Here are calculated values for 8 crystals that contain barium, covering density of states near the Fermi level, band gap and volume per atom, obtained with vdW-DF-cx using SIESTA.

```
crystal                    DOS within 0.2 eV of the Fermi level (states/eV per atom)  band gap (eV)  volume per atom (Å³)
BaScO3 (cubic perovskite)                                                       1.07           0.00                14.428
BaCaNb2O6 (Fm-3m)                                                               0.25           0.00                13.263
BaNbO3 (cubic perovskite)                                                       0.25           0.00                13.711
Ba2TiTaO6 (P4/mmm)                                                              0.21           0.00                13.232
BaRh2P2 (I4/mmm)                                                                0.66           0.00                19.494
BaTaO3 (cubic perovskite)                                                       0.23           0.00                13.651
BaInH3 (cubic perovskite)                                                       0.36           0.00                15.769
BaNb2PbO6 (Fm-3m)                                                               0.32           0.00                13.545
```

Crystals with a larger volume per atom tend to have a higher density of states near the Fermi level as well, though the trend is not strict. The trend breaks for BaNbO3 relative to BaNb2PbO6, where a larger volume per atom (13.711 Å³ rather than 13.545 Å³) comes with a density of states near the Fermi level that is lower, namely 0.25 states/eV per atom rather than 0.32 states/eV per atom. The mean volume per atom is 13.506 Å³ over the 3 crystals that contain niobium and 15.315 Å³ over the others.